# A comparison of density of states near the Fermi level and Fermi velocity across crystals of two elements

Here we consider 7 crystals of two elements and report their density of states near the Fermi level and Fermi velocity, which were calculated at the PBE level with Elk. Structural relaxation had been carried out beforehand with PBEsol, and these structures were used without change. The column for mean atomic mass is derived from the chemical formula rather than from the calculations.

```json
[
  {"crystal": "VN", "structure": "zinc blende", "DOS within 0.2 eV of the Fermi level (states/eV per atom)": 0.99, "mean atomic mass (u)": 32.5, "mean Fermi velocity (×10⁵ m/s)": 2.43},
  {"crystal": "CuRu", "structure": "Cmmm", "DOS within 0.2 eV of the Fermi level (states/eV per atom)": 1.29, "mean atomic mass (u)": 82.3, "mean Fermi velocity (×10⁵ m/s)": 3.52},
  {"crystal": "CuO", "structure": "rock salt", "DOS within 0.2 eV of the Fermi level (states/eV per atom)": 0.72, "mean atomic mass (u)": 39.8, "mean Fermi velocity (×10⁵ m/s)": 4.69},
  {"crystal": "RuMo", "structure": "WC type", "DOS within 0.2 eV of the Fermi level (states/eV per atom)": 0.89, "mean atomic mass (u)": 98.5, "mean Fermi velocity (×10⁵ m/s)": 5.12},
  {"crystal": "LaTe", "structure": "rock salt", "DOS within 0.2 eV of the Fermi level (states/eV per atom)": 0.70, "mean atomic mass (u)": 133.3, "mean Fermi velocity (×10⁵ m/s)": 6.34},
  {"crystal": "Al2Ir", "structure": "P4/mmm", "DOS within 0.2 eV of the Fermi level (states/eV per atom)": 0.32, "mean atomic mass (u)": 82.1, "mean Fermi velocity (×10⁵ m/s)": 8.54},
  {"crystal": "In2Cd", "structure": "antifluorite", "DOS within 0.2 eV of the Fermi level (states/eV per atom)": 0.38, "mean atomic mass (u)": 114.0, "mean Fermi velocity (×10⁵ m/s)": 13.14}
]
```

Crystals with a higher Fermi velocity tend to have a lower density of states near the Fermi level. Not every pair follows this pattern. Although CuRu has a higher Fermi velocity than VN, 3.52 ×10⁵ m/s versus 2.43 ×10⁵ m/s, its density of states near the Fermi level of 1.29 states/eV per atom is higher than that of VN, which is 0.99 states/eV per atom. Among these crystals, CuRu has the highest density of states near the Fermi level, at 1.29 states/eV per atom, while Al2Ir has the lowest, at 0.32 states/eV per atom.